# Computed minimum optical phonon frequency, maximum zone-centre phonon frequency without LO shift and formation energy of crystals of two elements

Calculations with PET-MAD-S 1.6, performed in UPET 0.3.1, yield the minimum optical phonon frequency, maximum zone-centre phonon frequency without LO shift and formation energy of the 18 crystals of two elements listed below.

```
crystal     structure  min. optical phonon at Γ (cm⁻¹)  max. phonon at Γ, no LO shift (cm⁻¹)  formation energy (eV/atom)
In2Ge    antifluorite                             98.4                                118.57                        0.13
SnPb            I-4m2                             29.1                                 93.25                        0.13
Si11Ge           P3m1                             62.2                                502.87                        0.02
SiGe             Ama2                             76.0                                473.83                        0.00
ZrHf5           P-6m2                             37.8                                148.17                        0.00
NbAl5           P-3m1                             17.5                                376.03                       −0.03
Nb3Mo5           C2/m                            117.9                                213.68                       −0.04
RuSb4          P2_1/c                             70.7                                209.67                       −0.05
TaW              Cmmm                            123.3                                165.16                       −0.06
LaMg3           Fm-3m                            164.2                                227.10                       −0.13
NbZn           P4/mmm                            168.7                                242.51                       −0.13
Ta3Sb           Pm-3n                             75.1                                203.68                       −0.17
CdPd2     cubic Laves                            −54.3                                312.60                       −0.23
Sc3Ru2         P6_3/m                             20.7                                369.69                       −0.30
SrIn3      Cu3Au type                             47.5                                142.83                       −0.39
LaIn3      Cu3Au type                             63.5                                128.36                       −0.60
TiSi             Pnma                            163.5                                447.79                       −0.80
CaCl2        fluorite                            156.8                                200.45                       −2.71
```

Within this table, the formation energy and the minimum optical phonon frequency show no clear relation.

Negative values among the phonon frequencies in the table stand for imaginary frequencies, and these mark the structure as unstable in its present form.